Data set on crystals that contain silicon, with band gaps

HSEsol calculations in VASP 6.6.1 gave the band gaps listed here for 9 crystals that contain silicon. Relaxation of the structures had been done with r2SCAN, ahead of the calculations listed here. The mean atomic mass came from the formula, not from the calculations.

```json
[
  {"crystal": "NaSr2SiBr (P4mm)", "band gap (eV)": 0.00, "mean atomic mass (u)": 61},
  {"crystal": "WSi2 (I4/mmm)", "band gap (eV)": 0.00, "mean atomic mass (u)": 80},
  {"crystal": "Si2Ge5Sn (P3m1)", "band gap (eV)": 0.00, "mean atomic mass (u)": 67},
  {"crystal": "NiSi (Pnma)", "band gap (eV)": 0.00, "mean atomic mass (u)": 43},
  {"crystal": "SiSn (P-6m2)", "band gap (eV)": 0.60, "mean atomic mass (u)": 73},
  {"crystal": "SiGe (P-3m1)", "band gap (eV)": 0.68, "mean atomic mass (u)": 50},
  {"crystal": "Si5Ge (P3m1)", "band gap (eV)": 0.82, "mean atomic mass (u)": 36},
  {"crystal": "Ca3SiS (Imma)", "band gap (eV)": 1.04, "mean atomic mass (u)": 36},
  {"crystal": "Si3GeC2 (Cmc2_1)", "band gap (eV)": 1.81, "mean atomic mass (u)": 30}
]
```

A tendency showed between band gap and mean atomic mass: as one rose, the other mostly fell. Against this tendency, SiSn had a larger band gap than NiSi (0.60 eV and 0.00 eV) but a higher mean atomic mass (73 u and 43 u).